# Crystals of space group P2/m with their computed band gaps

We calculated the band gaps for 12 crystals of space group P2/m using LAK in VASP, and the results are gathered in the table. Structures were relaxed with PBEsol first, and the properties were then calculated on those fixed structures with a different method. Keep in mind that the mean atomic mass is simply worked out from the formula and is not an output of the calculations.

| crystal | band gap (eV) | mean atomic mass (u) |
|---|---|---|
| ZrHf2N2 | 0.00 | 95 |
| La4TeSeO4 | 2.12 | 83 |
| HfTi7N8 | 0.00 | 39 |
| YGa5N6 | 0.70 | 43 |
| YIn5N6 | 0.85 | 62 |
| Cu2AgPt | 0.00 | 108 |
| MnNi3F8 | 1.98 | 32 |
| Y6ScAlN8 | 0.78 | 45 |
| LiAgH2F4 | 2.95 | 24 |
| YAl5N6 | 2.67 | 26 |
| CrNiPdPt | 0.00 | 103 |
| TaFeSe2O2 | 0.00 | 71 |

Crystals with a higher mean atomic mass tend to have a smaller band gap, though the trend has exceptions. A case that breaks the pattern is La4TeSeO4. Its mean atomic mass of 83 u is higher than the 39 u of HfTi7N8, and yet its band gap, at 2.12 eV, is larger than the 0.00 eV of HfTi7N8. Consider YAl5N6 2.67 eV, YGa5N6 0.70 eV, YIn5N6 0.85 eV. Only one element differs between neighbours, moving down a group, and the band gap changes direction along the way.